For 11 crystals that contain zirconium we have calculated the minimum direct gaps with HSE06, using the unnamed plane-wave code, and the results are collected in the following table. The structures used here are not relaxed with the present method but had been relaxed earlier with PBEsol. The mean atomic mass needs no calculation of this kind, since the formula determines it. A word of caution is in order: the calculations do not establish that each of these crystals can be made, and some of them exist only on paper.

```json
[
  {"crystal": "ZrHf2TiO8", "structure": "I-4", "mean atomic mass (u)": 52, "minimum direct gap (eV)": 5.3},
  {"crystal": "Ba3ZrSn2O9", "structure": "P-3m1", "mean atomic mass (u)": 59, "minimum direct gap (eV)": 4.9},
  {"crystal": "Zr3Si3N8", "structure": "P-6", "mean atomic mass (u)": 34, "minimum direct gap (eV)": 3.2},
  {"crystal": "Ca2ZrTiO6", "structure": "I4/m", "mean atomic mass (u)": 32, "minimum direct gap (eV)": 4.5},
  {"crystal": "BaSrZrTiO6", "structure": "P4_2/m", "mean atomic mass (u)": 46, "minimum direct gap (eV)": 4.0},
  {"crystal": "Zr3SnO8", "structure": "Pm-3m", "mean atomic mass (u)": 43, "minimum direct gap (eV)": 2.0},
  {"crystal": "Zr2AuIrSn2", "structure": "R3m", "mean atomic mass (u)": 135, "minimum direct gap (eV)": 1.9},
  {"crystal": "BaSrZrSnO6", "structure": "P4_2/m", "mean atomic mass (u)": 53, "minimum direct gap (eV)": 5.8},
  {"crystal": "Ba3ZrHf2O9", "structure": "P-3m1", "mean atomic mass (u)": 67, "minimum direct gap (eV)": 5.2},
  {"crystal": "ZrHfO4", "structure": "P-4m2", "mean atomic mass (u)": 56, "minimum direct gap (eV)": 6.1},
  {"crystal": "ZrSnPb2O6", "structure": "Pmm2", "mean atomic mass (u)": 72, "minimum direct gap (eV)": 3.7}
]
```

Of all the crystals in the table, ZrHfO4 has the largest minimum direct gap, 6.1 eV, and Zr2AuIrSn2 the smallest, 1.9 eV. In this set of crystals, knowing the minimum direct gap tells us little about the mean atomic mass. The two show no clear connection. The 3 crystals that contain hafnium have a mean minimum direct gap of 5.5 eV, the others one of 3.8 eV.